## Calculated surface energy and maximum atomic spin moment of films that contain selenium

Below are 8 films that contain selenium with their surface energy and maximum atomic spin moment. Each value was computed in Quantum ESPRESSO 7.5 at the PBE level.

| crystal | crystal structure | film | surface energy (J/m²) | max. spin moment of an atom (μB) |
|---|---|---|---|---|
| CrAgSe2(11-20) | R3m | 5.6 Å | 0.47 | 2.9 |
| Cr3Se4(110) | C2/m | 10.5 Å | 0.54 | 3.2 |
| KFeSe2(001) | C2/c | 5.2 Å | 0.38 | 2.4 |
| FeCo2Se4(001) | C2/m | 16.1 Å | 1.00 | 2.4 |
| Fe2TeSe(11-20) | P-6m2 | 6.0 Å | 0.53 | 2.4 |
| CdNiSe2(11-20) | R3m | 8.2 Å | 0.23 | 0.3 |
| FeSe(11-20) | NiAs type | 3.8 Å | 0.20 | 3.2 |
| TiCrSe2(10-10) | P-3m1 | 6.4 Å | 0.43 | 3.4 |

Top of the range in surface energy: FeCo2Se4(001), 1.00 J/m². Bottom: FeSe(11-20), 0.20 J/m². The surface energy and the maximum atomic spin moment show no clear relation in this table.